The table below lists the band gap and birefringence of 10 crystals that contain oxygen, all calculated with r2SCAN+D3(BJ) in the unnamed code.

```json
[
  {"crystal": "SrGeO3", "structure": "cubic perovskite", "band gap (eV)": 1.07, "birefringence, extraordinary less ordinary index": 0.0000},
  {"crystal": "YScV2O8", "structure": "I-4", "band gap (eV)": 2.87, "birefringence, extraordinary less ordinary index": -0.1250},
  {"crystal": "AlBiO3", "structure": "R3c", "band gap (eV)": 3.43, "birefringence, extraordinary less ordinary index": -0.0589},
  {"crystal": "Ba3SrNb2O9", "structure": "P-3m1", "band gap (eV)": 3.46, "birefringence, extraordinary less ordinary index": -0.0748},
  {"crystal": "SrCa3Nb2O9", "structure": "P-3m1", "band gap (eV)": 3.51, "birefringence, extraordinary less ordinary index": -0.1546},
  {"crystal": "HfCdO3", "structure": "R-3", "band gap (eV)": 3.63, "birefringence, extraordinary less ordinary index": -0.0849},
  {"crystal": "Sr4CaO5", "structure": "I4/m", "band gap (eV)": 3.86, "birefringence, extraordinary less ordinary index": -0.0008},
  {"crystal": "LiNbO3", "structure": "R-3", "band gap (eV)": 4.42, "birefringence, extraordinary less ordinary index": -0.3867},
  {"crystal": "Ba2LuSbO6", "structure": "Fm-3m", "band gap (eV)": 4.51, "birefringence, extraordinary less ordinary index": 0.0000},
  {"crystal": "La2MgGeO6", "structure": "R-3", "band gap (eV)": 4.89, "birefringence, extraordinary less ordinary index": -0.0388}
]
```

The 3 crystals that contain niobium have a mean birefringence of -0.2054. The others average -0.0441. In this table, band gap and birefringence do not appear to be related in any clear way.